The values in the following table are maximum gap near the Fermi level and maximum atomic spin moment for 6 point defects in crystals that contain aluminium, all computed with r2SCANh in the unnamed code. Before these calculations, all structures were relaxed with r2SCAN.

```
crystal,crystal structure,defect,max. gap near the Fermi level (eV),max. spin moment of an atom (μB)
Al8SbAs7,C2,"Pb-doped, cell of 32 atoms",0.886,0.106
Al3GaIn2N6,P3m1,"Ge-doped, cell of 36 atoms",0.755,0.213
Sc2AlGaO6,Cm,"Sc vacancy (6-fold site), cell of 29 atoms",3.104,0.783
AlGa3O6,R3,16.7% Ge,2.882,0.212
AlBO3,R-3c,"Zn-doped, cell of 40 atoms",7.433,0.074
AlIn3N4,P3m1,"In vacancy (site 3 of 3), cell of 31 atoms",0.975,0.680
```

The Sc vacancy in Sc2AlGaO6 has the largest maximum atomic spin moment here, at 0.783 μB, and Zn-doped AlBO3 the smallest, at 0.074 μB. Sorting by maximum atomic spin moment does not bring the maximum gaps near the Fermi level into any recognisable order.